For 11 crystals that contain caesium, the mean nearest-neighbour distance and band gap were calculated with r2SCAN using GPAW 26.7.0, and the results are collected in the following table.

```
crystal        structure  mean nearest-neighbour distance (Å)  band gap (eV)
Cs3Bi           P6_3/mmc                                3.961          0.000
Cs2GaAuCl6         Fm-3m                                2.687          0.000
CsTlBr3            Fm-3m                                3.073          0.578
CsK2Bi           Heusler                                3.803          0.998
CsAu           CsCl type                                3.711          1.271
Cs2SnPbBr6        I4/mmm                                3.168          1.273
CsNaSe      half-Heusler                                3.408          1.965
Cs4SeS              R-3m                                3.559          2.228
CsNaS             P4/nmm                                3.096          3.086
CsI            CsCl type                                3.995          4.507
Cs2BrF           Heusler                                3.528          5.530
```

Here the band gap varies without any evident dependence on the mean nearest-neighbour distance. Cs3Bi and CsI have almost the same mean nearest-neighbour distance, 3.961 Å and 3.995 Å, yet their values of the band gap differ clearly, at 0.000 eV and 4.507 eV.